## Effective electron mass, band gap and volume per atom of crystals of space group P1

Calculations with PBEsol in the unnamed plane-wave code gave the effective electron mass, band gap and volume per atom of 10 crystals of space group P1. The table below shows the results.

| crystal | electron mass (mₑ) | band gap (eV) | volume per atom (Å³) |
|---|---|---|---|
| Sc7Ga5Ge6O30 | 0.407 | 3.3 | 11.98 |
| Y2TaNbO8 | 1.480 | 2.8 | 11.73 |
| ZrHf2Si3N8 | 1.022 | 2.6 | 11.56 |
| AlInSO2 | 0.250 | 1.2 | 16.19 |
| ZrHf2Sn3N8 | 0.270 | 1.1 | 15.22 |
| Pd3PtTe2Se2S4 | 0.500 | 0.8 | 21.88 |
| ZnBe2Cd3O6 | 0.181 | 0.7 | 11.60 |
| ScAlGa4In2Se12 | 0.180 | 0.6 | 23.52 |
| Ga4In2As3P3 | 0.046 | 0.6 | 23.00 |
| MgZnCd6Hg2Se10 | 0.039 | 0.3 | 27.42 |

The smallest volume per atom is found for ZrHf2Si3N8, with 11.56 Å³. The largest is found for MgZnCd6Hg2Se10, with 27.42 Å³. Most crystals with a larger volume per atom show a smaller band gap. AlInSO2 and ZnBe2Cd3O6 are an exception. AlInSO2 has the larger volume per atom (16.19 Å³ against 11.60 Å³). Yet its band gap is larger, at 1.2 eV against 0.7 eV. The table holds 3 crystals that contain selenium. The mean volume per atom is 24.27 Å³ for these and 14.47 Å³ for the rest. The volume per atom of Y2TaNbO8 and ZnBe2Cd3O6 is nearly the same (11.73 Å³ and 11.60 Å³). Their band gap values, 2.8 eV and 0.7 eV, are clearly apart. Calculations with PBEsol usually underestimate band gaps compared with measurement.